## Crystals that contain silver: Poisson's ratio, shear modulus and volume per atom

Below are Poisson's ratio, shear modulus and volume per atom for 8 crystals that contain silver, as obtained from calculations with PBE in VASP 6.6.1.

| crystal | Poisson's ratio | shear modulus (GPa) | volume per atom (Å³) |
|---|---|---|---|
| K4Ag2AsP (Amm2) | 0.2860 | 10.48 | 30.00 |
| AgPb3 (Cu3Au type) | 0.3975 | 9.81 | 28.46 |
| InCdAg2 (Pmm2) | 0.3582 | 20.37 | 20.20 |
| NaLi2AgS2 (P-4m2) | 0.3434 | 14.35 | 18.88 |
| AgHgO (half-Heusler) | 0.4448 | 9.27 | 17.28 |
| Ag3Pt (Cu3Au type) | 0.3711 | 34.53 | 17.07 |
| Zn2CuAg (P4/mmm) | 0.3741 | 27.75 | 14.61 |
| AlCoAgRu (F-43m) | 0.3792 | 43.22 | 14.11 |

Volume per atom and shear modulus tend to move in opposite directions here. Crystals with a larger volume per atom mostly show a lower shear modulus. The tendency does not hold for K4Ag2AsP compared with AgHgO. With volume per atom values of 30.00 Å³ and 17.28 Å³, their shear moduli are 10.48 GPa and 9.27 GPa, so the shear modulus of K4Ag2AsP is higher. Similar volume per atom does not imply similar shear modulus: AgHgO (17.28 Å³, 9.27 GPa) and Ag3Pt (17.07 Å³, 34.53 GPa) are an example.

The results do not address whether each crystal can be made. Not all of them have been made, and some exist only on paper.